The table below lists the elastic constant C44 and minimum optical phonon frequency of 10 crystals of space group P4/mmm. All values were calculated with PET-OMat-S in UPET.

| crystal | C44 (GPa) | min. optical phonon at Γ (cm⁻¹) |
|---|---|---|
| YAlN2 | 144.80 | -289.38 |
| NbGaNi2 | 111.72 | 139.10 |
| Ba2TiMnO6 | 110.00 | -237.27 |
| Al7Cu2Ru5 | 103.11 | 59.15 |
| Mn3Fe2Ni5 | 91.64 | 82.66 |
| Ru2SnPbO6 | 47.84 | -151.73 |
| LuIn2Pt | 37.17 | 39.41 |
| YSn2Pb | 20.57 | 70.37 |
| CaSm | 18.49 | 106.49 |
| ZrCdSeO2 | 17.03 | -242.91 |

In this table, elastic constant C44 and minimum optical phonon frequency are not related in any clear way. For YAlN2, the elastic constant C44 is highest in the table, at 144.80 GPa. For ZrCdSeO2, it is lowest, at 17.03 GPa. When the phonon frequencies are read from this table, any negative value is to be understood as an imaginary frequency. A structure with an imaginary frequency is not stable in this form.